The following table holds calculated values of the formation energy and band gap for 8 crystals of two elements. The calculations were done with r2SCAN in GPAW. The mean atomic mass in the table was not calculated but follows from the formula of each crystal.

```
crystal  structure  formation energy (eV/atom)  band gap (eV)  mean atomic mass (u)
Si11Ge        P3m1                      0.0184           0.57                    32
Al2Ru         Fddd                     -0.7676           0.15                    52
WO3         P4/nmm                     -2.3151           0.93                    58
TiMo          Cmme                     -0.0111           0.00                    72
Si7Sn9          Cm                      0.1430           0.16                    79
Nb15In       Pm-3m                     -0.0217           0.00                    94
InBi          P2/m                      0.0317           0.00                   162
NbRe3         Cmmm                      0.0639           0.00                   163
```

A tendency can be seen for the mean atomic mass to be lower where the band gap is larger. This does not hold for WO3 and Si11Ge. The band gap of WO3 is larger (0.93 eV against 0.57 eV), but its mean atomic mass is higher, at 58 u against 32 u.